This table records the surface energy and work function obtained for 20 films that contain germanium. All values were calculated with PBEsol in GPAW.

```json
[
  {"crystal": "TiNiGe(100)", "crystal structure": "Pnma", "film": "12.4 Å", "surface energy (J/m²)": 2.551, "work function (eV)": 2.99},
  {"crystal": "HfTiGe2(010)", "crystal structure": "P2_1/m", "film": "5.7 Å", "surface energy (J/m²)": 1.710, "work function (eV)": 3.95},
  {"crystal": "LaCu2Ge2(100)", "crystal structure": "I4/mmm", "film": "8.4 Å", "surface energy (J/m²)": 1.492, "work function (eV)": 3.98},
  {"crystal": "ZrGe2(001)", "crystal structure": "Cmcm", "film": "7.5 Å", "surface energy (J/m²)": 1.411, "work function (eV)": 4.21},
  {"crystal": "HfGe2(010)", "crystal structure": "Cmcm", "film": "7.4 Å", "surface energy (J/m²)": 1.415, "work function (eV)": 4.22},
  {"crystal": "TiTaSi3Ge(100)", "crystal structure": "C2", "film": "8.4 Å", "surface energy (J/m²)": 2.046, "work function (eV)": 4.40},
  {"crystal": "GeSn2C(10-10)", "crystal structure": "P6_3mc", "film": "6.8 Å", "surface energy (J/m²)": 0.660, "work function (eV)": 4.40},
  {"crystal": "CoRuSiGe(100)", "crystal structure": "P2_1", "film": "13.9 Å", "surface energy (J/m²)": 2.201, "work function (eV)": 4.41},
  {"crystal": "TaGe2(0001)", "crystal structure": "P6_222", "film": "9.0 Å", "surface energy (J/m²)": 2.049, "work function (eV)": 4.41},
  {"crystal": "VGaGe2(11-20)", "crystal structure": "P3m1", "film": "4.1 Å", "surface energy (J/m²)": 0.671, "work function (eV)": 4.45},
  {"crystal": "Ti2SiGe3(100)", "crystal structure": "C2", "film": "4.3 Å", "surface energy (J/m²)": 1.463, "work function (eV)": 4.47},
  {"crystal": "WSiGe(100)", "crystal structure": "Cmcm", "film": "9.2 Å", "surface energy (J/m²)": 2.182, "work function (eV)": 4.48},
  {"crystal": "RhGe(001)", "crystal structure": "P2_13", "film": "4.9 Å", "surface energy (J/m²)": 1.298, "work function (eV)": 4.56},
  {"crystal": "Fe3Ge2(11-20)", "crystal structure": "P-6m2", "film": "3.9 Å", "surface energy (J/m²)": 1.677, "work function (eV)": 4.69},
  {"crystal": "NiPtGe2(010)", "crystal structure": "P2_1/m", "film": "5.4 Å", "surface energy (J/m²)": 1.536, "work function (eV)": 4.72},
  {"crystal": "NiPdSiGe(100)", "crystal structure": "Pmn2_1", "film": "3.4 Å", "surface energy (J/m²)": 1.489, "work function (eV)": 4.72},
  {"crystal": "RuGe(001)", "crystal structure": "P2_13", "film": "7.2 Å", "surface energy (J/m²)": 1.937, "work function (eV)": 4.72},
  {"crystal": "NbCo6Ge6(10-11)", "crystal structure": "P6/mmm", "film": "3.7 Å", "surface energy (J/m²)": 1.770, "work function (eV)": 4.72},
  {"crystal": "CoIrGe2(001)", "crystal structure": "P2_1", "film": "4.8 Å", "surface energy (J/m²)": 1.341, "work function (eV)": 4.76},
  {"crystal": "GeC3(100)", "crystal structure": "Imm2", "film": "5.7 Å", "surface energy (J/m²)": 0.742, "work function (eV)": 5.12}
]
```

No clear relation between surface energy and work function was seen in this table. Of all entries, the surface energy of TiNiGe(100) was highest (2.551 J/m²), and that of GeSn2C(10-10) was lowest (0.660 J/m²). The mean surface energy was 1.942 J/m² for the 4 crystals that contain titanium, and 1.492 J/m² for the rest.